The maximum zone-centre phonon frequency without LO shift and formation energy given here for 8 crystals that contain nitrogen come from PBE calculations in SIESTA 5.4.2.

```
crystal   structure  max. phonon at Γ, no LO shift (cm⁻¹)  formation energy (eV/atom)
Sr2BN2Cl       R-3m                                  1742                     -1.6904
NbN         WC type                                   535                     -1.3580
Y3GaN4        P-43m                                   563                     -1.2759
Si3N4        P6_3/m                                  1029                     -1.1713
MgZnNF         P3m1                                   623                     -1.1323
NaNO3          R-3c                                  1340                     -1.0200
WN         wurtzite                                   712                     -0.2598
Sn3N4         I-43d                                   649                      0.2756
```

Of these crystals, Sn3N4 has the highest formation energy, at 0.2756 eV/atom, and Sr2BN2Cl the lowest formation energy, at -1.6904 eV/atom. Knowing the formation energy says little here about the maximum zone-centre phonon frequency without LO shift.